The table lists 13 crystals of space group P-1 with their mean nearest-neighbour distance, formation energy and band gap, calculated with r2SCAN+D3(BJ) in the unnamed plane-wave code.

```
crystal	mean nearest-neighbour distance (Å)	formation energy (eV/atom)	band gap (eV)
HC4IN	1.373	0.1780	1.438
HC4BrN	1.342	0.1238	1.617
C4S3Br4	1.718	0.0643	1.517
Te2H3C4NO	1.365	0.0022	0.000
C4S3Cl4	1.656	-0.0248	1.978
H5SeC9ClO	1.275	-0.1271	1.288
HgH4C3Br2N	1.516	-0.2834	2.786
SnAs2H22C16Br6F2	1.385	-0.3051	2.337
SnH22C16Br6N2F2	1.326	-0.3802	2.507
HgH4C3NF2	1.429	-0.5178	2.773
C4S3F4	1.486	-0.5271	2.403
SiGe2SnO8	1.835	-2.0865	2.803
TaVO5	1.791	-2.7408	2.063
```

The formation energy and the band gap tend to move in opposite directions: a higher formation energy usually means a smaller band gap. HgH4C3Br2N and TaVO5 go against this tendency: HgH4C3Br2N has the higher formation energy (−0.2834 eV/atom against −2.7408 eV/atom), yet its band gap, 2.786 eV, is larger than that of TaVO5, 2.063 eV. HC4BrN and H5SeC9ClO also do not follow the rule. Judged by formation energy, HC4BrN ranks above H5SeC9ClO (0.1238 eV/atom against −0.1271 eV/atom), whereas its band gap is larger than that of H5SeC9ClO, at 1.617 eV compared with 1.288 eV. One element descends its group in the series C4S3F4 −0.5271 eV/atom, C4S3Cl4 −0.0248 eV/atom, C4S3Br4 0.0643 eV/atom, and the formation energy becomes larger at each step.